For 8 silicon vacancies, the outward shift of the neighbours and maximum shift of a host atom were obtained from PBE calculations in VASP and are collected in the following table.

| crystal | crystal structure | defect | mean outward shift of neighbours (Å) | max. shift of a host atom (Å) |
|---|---|---|---|---|
| ZnSiO3 | R32 | Si vacancy, cell of 39 atoms | 0.2 | 0.329 |
| Si2C | Imm2 | Si vacancy (next to 4 Si), cell of 29 atoms | -0.2 | 0.395 |
| Si2SnC3 | P3m1 | Si vacancy (site 2 of 2), cell of 23 atoms | 0.3 | 0.377 |
| MoSiGe | I4mm | Si vacancy, cell of 26 atoms | 0.0 | 0.192 |
| Si3Ge2O10 | Imm2 | Si vacancy (site 1 of 2), cell of 29 atoms | -0.3 | 0.917 |
| NbWMoSi6 | Imm2 | Si vacancy (next to 2 Mo, 2 Nb, 5 Si and 1 W), cell of 26 atoms | 0.0 | 0.106 |
| Si7Sn | Pm | Si vacancy (site 6 of 14), cell of 31 atoms | -0.6 | 2.313 |
| Si | C2/m | Si vacancy (site 4 of 4), cell of 47 atoms | -0.5 | 1.898 |

In most cases, the maximum shift of a host atom is smaller where the outward shift of the neighbours is larger. A deviation is observed for the Si vacancy in Si2SnC3 compared with the Si vacancy in NbWMoSi6. Its outward shift of the neighbours is larger (0.3 Å against 0.0 Å), but its maximum shift of a host atom (0.377 Å) is larger than that of the Si vacancy in NbWMoSi6 (0.106 Å). The smallest maximum shift of a host atom is obtained for the Si vacancy in NbWMoSi6, with 0.106 Å, and the largest for the Si vacancy in Si7Sn, with 2.313 Å.